**The effective hole mass, Poisson's ratio and effective electron mass of crystals of three elements**

The table below lists the effective hole mass, Poisson's ratio and effective electron mass of 10 crystals of three elements, all calculated with PBE+D4 in CP2K 2026.2.

```
crystal	structure	hole mass (mₑ)	Poisson's ratio	electron mass (mₑ)
Cs3RbH4	Pm-3m	0.637	0.186	0.479
CsRb3H4	Pm-3m	0.782	0.191	0.478
CaCdBr4	P2/m	1.012	0.285	0.368
KBiO2	R-3m	2.489	0.266	0.342
GaBP2	R3m	0.263	0.193	0.317
Al2PN	Pmc2_1	0.446	0.274	0.249
InSbSe3	R3m	0.356	0.296	0.194
Cd4SeS3	P-43m	0.241	0.377	0.097
Cd2SeS	P-4m2	0.209	0.373	0.081
ZnHgS2	P-4m2	0.173	0.356	0.074
```

The data suggest that the Poisson's ratio tends to decrease as the effective electron mass increases, even if not every crystal follows this. One exception concerns CaCdBr4 and GaBP2. The effective electron mass is larger for CaCdBr4 (0.368 mₑ) than for GaBP2 (0.317 mₑ), while the Poisson's ratio of CaCdBr4, at 0.285, is higher than that of GaBP2, at 0.193. The Poisson's ratio ranges from 0.186 for Cs3RbH4 up to 0.377 for Cd4SeS3.